Calculated lattice parameter a and maximum zone-centre phonon frequency without LO shift of crystals with the zinc-blende structure

This table lists 11 crystals with the zinc-blende structure together with their lattice parameter a and maximum zone-centre phonon frequency without LO shift, each computed with MACE-MPA-0+D3(BJ) as implemented in MACE.

| crystal | a (Å) | max. phonon at Γ, no LO shift (cm⁻¹) |
|---|---|---|
| HgTe | 6.5680 | 105.74 |
| CdS | 5.8726 | 224.37 |
| BN | 3.6149 | 980.83 |
| ZnSe | 5.6735 | 205.45 |
| HgSe | 6.1962 | 115.66 |
| BeSe | 5.1594 | 478.07 |
| GaAs | 5.6748 | 258.64 |
| MgS | 5.6377 | 322.74 |
| BAs | 4.7721 | 546.15 |
| CdSe | 6.1401 | 158.39 |
| AlAs | 5.6681 | 340.99 |

Of the crystals considered, BN has the highest maximum zone-centre phonon frequency without LO shift, at 980.83 cm⁻¹, whereas HgTe has the lowest, at 105.74 cm⁻¹. In broad terms, the maximum zone-centre phonon frequency without LO shift tends to be lower where the lattice parameter a is larger. CdS and ZnSe run counter to this tendency. The lattice parameter a of CdS (5.8726 Å) exceeds that of ZnSe (5.6735 Å), whereas the maximum zone-centre phonon frequency without LO shift of CdS (224.37 cm⁻¹) is higher than that of ZnSe (205.45 cm⁻¹). The series ZnSe 205.45 cm⁻¹, CdSe 158.39 cm⁻¹, HgSe 115.66 cm⁻¹ differs only in one element, taken from successive rows of the same group, and shows a steady decrease in the maximum zone-centre phonon frequency without LO shift.